### Computed basal-plane Drude plasma energy and product of resistivity and mean free path for crystals that contain ruthenium

These are calculated values, not measured ones: basal-plane Drude plasma energy and product of resistivity and mean free path for 7 crystals that contain ruthenium, computed with PBEsol using VASP.

<table>
<tr><th>crystal</th><th>basal-plane Drude plasma energy (eV)</th><th>resistivity × mean free path (×10⁻¹⁶ Ω m²)</th></tr>
<tr><td>CuAgRu (P3m1)</td><td>6.8</td><td>6.750</td></tr>
<tr><td>Cu2AgRu (P4/mmm)</td><td>4.8</td><td>9.770</td></tr>
<tr><td>CoNi2Ru (P3m1)</td><td>5.9</td><td>6.101</td></tr>
<tr><td>Al3CoRu2 (P-3m1)</td><td>5.6</td><td>8.603</td></tr>
<tr><td>Nb2CuRu (P4/mmm)</td><td>5.5</td><td>9.903</td></tr>
<tr><td>IrRu3 (R-3m)</td><td>10.0</td><td>3.978</td></tr>
<tr><td>CoRu (WC type)</td><td>7.2</td><td>5.189</td></tr>
</table>

Nb2CuRu has the largest product of resistivity and mean free path in the table at 9.903 ×10⁻¹⁶ Ω m², and IrRu3 the smallest product of resistivity and mean free path at 3.978 ×10⁻¹⁶ Ω m². The product of resistivity and mean free path and the basal-plane Drude plasma energy tend to move in opposite directions in this table. The trend breaks for CuAgRu and CoNi2Ru. Although CuAgRu has the larger product of resistivity and mean free path of the two (6.750 ×10⁻¹⁶ Ω m² and 6.101 ×10⁻¹⁶ Ω m²), its basal-plane Drude plasma energy is higher, at 6.8 eV against 5.9 eV. The mean product of resistivity and mean free path is 8.808 ×10⁻¹⁶ Ω m² among the 3 crystals that contain copper and 5.968 ×10⁻¹⁶ Ω m² among the others.